Here we list 11 crystals that contain selenium together with their band gaps. The values are results of PBEsol+D3(BJ) calculations that we run in GPAW. We take the structures from an earlier relaxation with r2SCAN. The mean atomic mass needs no calculation, since the formula fixes it. Band gaps calculated with PBEsol+D3(BJ) are usually smaller than measured ones.

\begin{tabular}{lrr}
\hline
crystal & band gap (eV) & mean atomic mass (u) \\
\hline
GaCuHg2Se4 (I-4) & 0.000 & 106.3 \\
CdSnSe (Cmme) & 0.000 & 103.4 \\
BaSrSn2Se6 (Imm2) & 0.000 & 93.6 \\
ZnCd3TeSe2S (Pm) & 0.292 & 90.0 \\
Zn2CdSe3 (Cmc2\_1) & 0.906 & 80.0 \\
Ga2CuAgSe4 (I-42m) & 0.000 & 78.3 \\
ZnSe (P6\_3mc) & 1.202 & 72.2 \\
CuSe (rock salt) & 0.000 & 71.3 \\
ZnBeCdSe3 (P3m1) & 1.004 & 70.6 \\
Se2C (C222\_1) & 0.802 & 56.7 \\
MgSe (P4\_2/mnm) & 2.386 & 51.6 \\
\hline
\end{tabular}

- Most crystals that have a larger band gap show a lower mean atomic mass.
- The tendency does not hold for ZnCd3TeSe2S and CuSe. With 0.292 eV against 0.000 eV, ZnCd3TeSe2S has the larger band gap, yet its mean atomic mass (90.0 u) is higher than that of CuSe (71.3 u).
- The tendency also fails for ZnSe and Se2C. ZnSe reaches a larger band gap than Se2C, 1.202 eV against 0.802 eV, and still ends up with a higher mean atomic mass: 72.2 u compared with 56.7 u.